Calculated density, minimum direct gap and volume per atom of crystals of three elements

We report here the density, minimum direct gap and volume per atom of 10 crystals of three elements, each calculated with PBE in CP2K.

```
crystal	structure	density (g/cm³)	minimum direct gap (eV)	volume per atom (Å³)
Cd8Te5Se3	Pm	5.41	0.231	34.0
ZrTiS4	P2_12_12	3.50	0.637	21.1
Ba3Sc2S6	I4/mmm	3.69	1.159	28.4
KCuO	I4/mmm	3.19	1.433	20.6
CsRbCl8	Pc	2.36	2.356	35.3
HfTi3O8	P2	5.69	2.669	10.9
LaLuO3	P6_3/mmc	7.29	3.212	16.5
TiC2O6	C2	3.04	3.283	10.2
BaZrO3	cubic perovskite	5.99	3.368	15.3
LaScO3	C2/m	5.31	3.856	14.5
```

Among the crystals listed, the largest volume per atom is found for CsRbCl8, at 35.3 Å³, while TiC2O6 has the smallest, at 10.2 Å³. Crystals with a larger minimum direct gap tend to have a smaller volume per atom. Exceptions do occur. CsRbCl8 has a larger minimum direct gap than ZrTiS4 (2.356 eV against 0.637 eV), yet its volume per atom is larger (35.3 Å³ against 21.1 Å³).